Crystals of space group P-6m2 compared by Poisson's ratio, elastic constant C13 and elastic constant C44

The Poisson's ratio, elastic constant C13 and elastic constant C44 of 18 crystals of space group P-6m2 were calculated with UPET 0.3.1 at the PET-OMat-S level and are collected in the table.

\begin{tabular}{lrrr}
\hline
crystal & Poisson's ratio & C13 (GPa) & C44 (GPa) \\
\hline
ZrHfInC & 0.225 & 54 & 66.04 \\
Fe3Ge2 & 0.297 & 55 & 52.51 \\
PtRu5 & 0.288 & 165 & 110.11 \\
ZrHfNi6 & 0.318 & 120 & 65.40 \\
ZrTa2N3 & 0.299 & 228 & 145.50 \\
RbCd6Au4 & 0.381 & 42 & 14.34 \\
NaSmNi4Si2 & 0.302 & 29 & 16.34 \\
CaLiAs & 0.239 & 9 & 15.73 \\
Co3Cu & 0.307 & 92 & 60.31 \\
TiAgPt2 & 0.366 & 111 & 37.51 \\
MgMn6Al2GaAs3 & 0.241 & 32 & 52.19 \\
ScCdSi & 0.350 & 53 & 49.15 \\
CrMoCN & 0.243 & 215 & 229.84 \\
Ni7Si4 & 0.359 & 111 & 45.65 \\
Li6SeC & 0.285 & 2 & 13.81 \\
InCu2Sn & 0.368 & 52 & 35.03 \\
Cd3Ge3B2C2 & 0.383 & 48 & 11.85 \\
Ti3SeS2 & 0.205 & 79 & 128.80 \\
\hline
\end{tabular}

The highest elastic constant C13 belongs to ZrTa2N3 (228 GPa), the lowest elastic constant C13 to Li6SeC (2 GPa). On the whole, the elastic constant C44 is higher where the elastic constant C13 is higher.

Not every pair fits. TiAgPt2 has an elastic constant C13 of 111 GPa and ZrHfInC one of 54 GPa, yet the elastic constant C44 of TiAgPt2 (37.51 GPa) is lower than that of ZrHfInC (66.04 GPa). Averaged over the 3 crystals that contain zirconium, the elastic constant C13 is 134 GPa. For the others it is 73 GPa.